The following table brings together 8 crystals that contain chlorine, with mean nearest-neighbour distance and elastic constant C33 for each, as calculated with PET-MAD-S 1.6 in the program UPET 0.3.1.

| crystal | mean nearest-neighbour distance (Å) | C33 (GPa) |
|---|---|---|
| Ag3Cl2F (I4/mmm) | 2.45 | 85.9 |
| Cs2AuPCl6 (P4/mmm) | 2.68 | 31.7 |
| TiBN2Cl (I-4m2) | 1.75 | 317.9 |
| Ag2ClF (P4/mmm) | 2.54 | 109.4 |
| CaClF (P4/nmm) | 2.55 | 47.9 |
| Cs3Rb2Cl5 (P4/mmm) | 3.50 | 40.2 |
| Cs3K2Cl5 (P4/mmm) | 3.43 | 44.7 |
| Cs2AuAsCl6 (P4/mmm) | 2.74 | 30.2 |

In most cases, the crystals with the higher elastic constant C33 turn out to be the ones with the smaller mean nearest-neighbour distance. Not every crystal follows suit. Although Cs3Rb2Cl5 exceeds Cs2AuAsCl6 in elastic constant C33, with 40.2 GPa against 30.2 GPa, its mean nearest-neighbour distance of 3.50 Å is larger than that of Cs2AuAsCl6, which is 2.74 Å.